### Worked example: shear modulus and minimum optical phonon frequency of crystals that contain hafnium

Using UPET 0.3.1 with PET-MAD-S 1.6, shear modulus and minimum optical phonon frequency were computed for 6 crystals that contain hafnium, and these values make up the table below. Only the mean atomic mass was obtained without calculation, simply from the formula.

```
crystal	structure	shear modulus (GPa)	min. optical phonon at Γ (cm⁻¹)	mean atomic mass (u)
HfTi2MoN4	P3m1	178.1	115.3	53.3
Hf3CN2	C2/m	156.3	99.2	95.9
HfTi3CN3	R3m	155.2	114.4	47.0
ZrHfTiN3	Imm2	136.3	139.0	59.9
Hf8C5	R-3m	118.9	124.3	114.5
Hf2SiC	Pmn2_1	90.6	89.7	99.3
```

Next, set mean atomic mass against shear modulus. On the whole, the crystals with a higher mean atomic mass are those with a lower shear modulus. Against the tendency, HfTi2MoN4 combines a higher mean atomic mass than HfTi3CN3 (53.3 u against 47.0 u) with a shear modulus that is higher (178.1 GPa against 155.2 GPa). The shear modulus ranges from 90.6 GPa for Hf2SiC up to 178.1 GPa for HfTi2MoN4.